For this exercise we calculated the density and lattice parameter a of 20 crystals with the zinc-blende structure with CHGNet 0.3.0, using the chgnet package, and collected the results in the table. No calculation is behind the mean atomic mass. The formula of each crystal determines it.

```
crystal  density (g/cm³)  a (Å)  mean atomic mass (u)
BP                 2.963   4.54                    21
BeO                2.964   3.83                    13
AlN                3.198   4.40                    20
MgTe               3.662   6.51                    76
TiC                3.816   4.71                    30
TiGe               3.856   5.92                    60
TlI                4.638   7.80                   166
YO                 4.820   5.25                    52
ZnSe               5.063   5.74                    72
GeSn               5.220   6.24                    96
NbGe               5.399   5.88                    83
ZnTe               5.400   6.19                    96
BSb                5.996   5.28                    66
CoN                6.278   4.26                    36
SnC                6.593   5.09                    65
GePb               6.808   6.49                   140
HfGe               7.242   6.13                   126
TaGe               8.123   5.92                   127
HgO                9.845   5.27                   108
PtGe               9.884   5.65                   134
```

Of the crystals in the table, TlI has the largest lattice parameter a, 7.80 Å, and BeO has the smallest, 3.83 Å. Crystals with a higher mean atomic mass mostly have a larger lattice parameter a as well, although this is a tendency rather than a strict rule. A counterexample is found in PtGe and MgTe: 134 u against 76 u in mean atomic mass, so PtGe has the higher mean atomic mass, but 5.65 Å against 6.51 Å in lattice parameter a, so its lattice parameter a is smaller. HgO and TiGe likewise do not follow the pattern, because HgO combines the higher mean atomic mass (108 u versus 60 u) with a lattice parameter a that is smaller (5.27 Å versus 5.92 Å).